For 8 crystals of four elements, we calculated the density, mean nearest-neighbour distance and band gap with r2SCAN, using the unnamed plane-wave code. The results are collected in the table below. The mean atomic mass needs no calculation beyond the formula of each crystal.

```
crystal     structure  density (g/cm³)  mean atomic mass (u)  mean nearest-neighbour distance (Å)  band gap (eV)
CdCu2SiS4      Pmn2_1            4.299                 49.48                                2.231           1.43
GaInAsP            Cm            4.987                 72.61                                2.460           0.71
CdCu2SnTe4      I-42m            5.961                108.58                                2.644           0.16
MgPb2TeSe2       Immm            7.100                120.71                                2.957           0.55
TlAgHg2Te4      I-42m            7.177                152.98                                2.814           0.00
SrMnOsO4         I4mm            7.352                 56.68                                1.997           0.00
CaLaTa2O6       Fm-3m            8.134                 63.69                                2.177           0.00
Ag5SnPbO6        P312            8.359                 73.94                                2.156           0.00
```

Crystals with a larger mean nearest-neighbour distance tend to have a higher mean atomic mass as well, though not necessarily without exceptions. CdCu2SiS4 and Ag5SnPbO6 run against this pattern. CdCu2SiS4 has the larger mean nearest-neighbour distance (2.231 Å vs. 2.156 Å), and still its mean atomic mass, 49.48 u, is lower than the 73.94 u found for Ag5SnPbO6. The mean nearest-neighbour distance ranges from 1.997 Å for SrMnOsO4 to 2.957 Å for MgPb2TeSe2.